A table of change in volume per atom and density of states near the Fermi level for point defects in crystals that contain tellurium

Calculations with PBE+D3(BJ), carried out in VASP, give the change in volume per atom and density of states near the Fermi level of the 7 point defects in crystals that contain tellurium listed below.

```
crystal     crystal structure                      defect  change in volume (%)  DOS within 0.4 eV of the Fermi level (states/eV per atom)
Ni11Ge2Te4               P4mm                       25% S                -3.963                                                        0.6
VWTe2S2                  P3m1                      25% Br                -1.561                                                        0.5
PtTe                     R-3m                    12.5% Sb                -0.200                                                        0.5
ZrTiTe4                  P2/m  Hf-doped, cell of 24 atoms                 1.663                                                        0.4
HfTiTe2Se2               P2/m   I-doped, cell of 24 atoms                 2.758                                                        0.4
Pt4Te3Se5                P3m1                    6.67% Bi                 1.488                                                        0.3
Sn4Te2Se5S               P3m1                    16.7% Bi                 1.440                                                        0.3
```

Of all the entries, I-doped HfTiTe2Se2 reaches the largest change in volume per atom and Ni11Ge2Te4 with 25% S the smallest change in volume per atom, at 2.758 % and -3.963 % respectively. On the whole, a larger change in volume per atom goes with a lower density of states near the Fermi level in this table. Against this trend, Hf-doped ZrTiTe4 has a larger change in volume per atom than Sn4Te2Se5S with 16.7% Bi (1.663 % and 1.440 %), but a density of states near the Fermi level that is higher, 0.4 states/eV per atom as opposed to 0.3 states/eV per atom. A mean change in volume per atom of 1.895 % is found for the 3 crystals that contain selenium, compared with -1.015 % for the others.